### Calculated densities of states near the Fermi level for crystals that contain lanthanum

For 11 crystals that contain lanthanum we calculated the densities of states near the Fermi level with PBEsol in SIESTA, and the results are gathered in the table below. Before these calculations, all structures were relaxed with r2SCAN. The mean atomic mass in the table was not calculated but simply worked out from each formula.

| crystal | DOS within 0.2 eV of the Fermi level (states/eV per atom) | mean atomic mass (u) |
|---|---|---|
| LaNiO3 (R-3c) | 0.4 | 49.12 |
| LaLuTi2O6 (I-42m) | 0.6 | 50.56 |
| SrLaNb2O6 (I-42m) | 0.4 | 50.83 |
| LaFeAsO (P4/nmm) | 0.6 | 71.42 |
| LaNi2As2 (I4/mmm) | 0.5 | 81.23 |
| La3Si2 (P4/mbm) | 1.1 | 94.58 |
| LaCuAuGe2 (I-4m2) | 0.3 | 108.94 |
| LaZnAuAs2 (P3m1) | 0.1 | 110.22 |
| LaAu2Si2 (I4/mmm) | 0.3 | 117.80 |
| LaPd2Sb2 (P4/nmm) | 0.4 | 119.05 |
| LaInPt (P-62m) | 0.8 | 149.60 |

Knowing the mean atomic mass of a crystal here does not tell you much about its density of states near the Fermi level, since the two are not related in any obvious way. Looking at the density of states near the Fermi level, the values span from 0.1 states/eV per atom for LaZnAuAs2 to 1.1 states/eV per atom for La3Si2.